## Computed substitution energy, change in volume per atom and distance to the site's neighbours for a set of lead-doped crystals

Here the substitution energy, change in volume per atom and distance to the site's neighbours of 14 lead-doped crystals are shown. Each value was calculated in UPET 0.3.1, with PET-OMAD-S as the method.

| crystal | crystal structure | defect | substitution energy (eV) | change in volume (%) | mean distance to neighbours (Å) |
|---|---|---|---|---|---|
| Sc2Al2InN5 | R3m | Pb-doped, cell of 40 atoms | 2.468 | 1.0 | 2.3232 |
| GaCuSn2O6 | R3 | Pb-doped, cell of 40 atoms | 2.442 | 3.8 | 2.4143 |
| TaNbCN | Pmm2 | Pb-doped, cell of 32 atoms | 5.638 | 2.5 | 2.4732 |
| Zr2SeC | R-3m | Pb-doped, cell of 28 atoms | 4.710 | 2.5 | 2.5203 |
| InNi | P6/mmm | Pb-doped, cell of 36 atoms | 0.521 | 0.4 | 2.6213 |
| GaIn3As2P2 | Cm | Pb-doped, cell of 32 atoms | 1.105 | 0.8 | 2.6725 |
| Al8CuPt3 | Cmmm | Pb-doped, cell of 24 atoms | 1.848 | 3.0 | 2.6729 |
| GaCuS2 | I-42d | Pb-doped, cell of 32 atoms | 1.980 | 4.8 | 2.7255 |
| NiSb2 | Pnnm | Pb-doped, cell of 24 atoms | 0.437 | 0.7 | 2.7366 |
| Ta2Ag2Te3S3 | Amm2 | Pb-doped, cell of 30 atoms | 0.101 | 2.8 | 2.7786 |
| In3Pd2 | P-3m1 | Pb-doped, cell of 30 atoms | 0.898 | 1.0 | 2.8030 |
| In3Ni2 | P-3m1 | Pb-doped, cell of 30 atoms | 0.726 | 0.8 | 2.9403 |
| Ag3Bi | Cu3Au type | Pb-doped, cell of 32 atoms | 0.124 | -0.1 | 3.0172 |
| Ca2AlCd2As | P-6 | Pb-doped, cell of 36 atoms | 0.713 | 1.5 | 3.0823 |

As a rule, crystals with a higher substitution energy are seen to have a smaller distance to the site's neighbours, although there are exceptions. Not all crystals follow the trend, as Pb-doped Ca2AlCd2As and Pb-doped Ta2Ag2Te3S3 show. The substitution energy is higher for Pb-doped Ca2AlCd2As (0.713 eV versus 0.101 eV), but the distance to the site's neighbours of Pb-doped Ca2AlCd2As, 3.0823 Å, is larger than that of Pb-doped Ta2Ag2Te3S3, 2.7786 Å. The distance to the site's neighbours ranges from 2.3232 Å for Pb-doped Sc2Al2InN5 to 3.0823 Å for Pb-doped Ca2AlCd2As. Here the defects carry no charge. Atoms are taken from or given to the pure elements when the energies are calculated.